Calculated net spin moment per atom, formation energy and volume per atom for crystals of space group Cm

The numbers below are calculated, not measured. They give net spin moment per atom, formation energy and volume per atom for 10 crystals of space group Cm, from PBE+U runs in VASP.

<table>
<tr><th>crystal</th><th>net moment per atom (μB)</th><th>formation energy (eV/atom)</th><th>volume per atom (Å³)</th></tr>
<tr><td>Cs4FeSbO5</td><td>0.455</td><td>−1.66</td><td>29.4</td></tr>
<tr><td>Na6Ni5Ag2O10</td><td>0.348</td><td>−1.13</td><td>13.9</td></tr>
<tr><td>RbMnSn3O8</td><td>0.308</td><td>−2.06</td><td>13.9</td></tr>
<tr><td>K3Ti7FeO17</td><td>0.179</td><td>−3.16</td><td>13.2</td></tr>
<tr><td>NaTi2V3O8</td><td>0.143</td><td>−2.74</td><td>11.8</td></tr>
<tr><td>NaV5MoO15</td><td>0.091</td><td>−2.29</td><td>13.2</td></tr>
<tr><td>Na2V6O15</td><td>0.087</td><td>−2.35</td><td>13.2</td></tr>
<tr><td>BaCrFeO4</td><td>0.000</td><td>−2.24</td><td>16.1</td></tr>
<tr><td>LuMn4B3O10</td><td>0.000</td><td>−2.69</td><td>11.1</td></tr>
<tr><td>Gd2CuGe2O8</td><td>0.000</td><td>−2.68</td><td>12.8</td></tr>
</table>

Volume per atom and formation energy tend to go together. Where the volume per atom is larger, the formation energy is usually higher too. LuMn4B3O10 and K3Ti7FeO17 are a counterexample. With 13.2 Å³ against 11.1 Å³, K3Ti7FeO17 has the larger volume per atom. But its formation energy is lower: −3.16 eV/atom, against −2.69 eV/atom for LuMn4B3O10. Cs4FeSbO5 has the largest volume per atom, at 29.4 Å³. LuMn4B3O10 has the smallest, at 11.1 Å³. Group the crystals by whether they contain iron. The 3 that do have a mean volume per atom of 19.6 Å³. The others come to 12.8 Å³.

Calculations like these cannot show that every crystal here can be made. Some of them are only known on paper.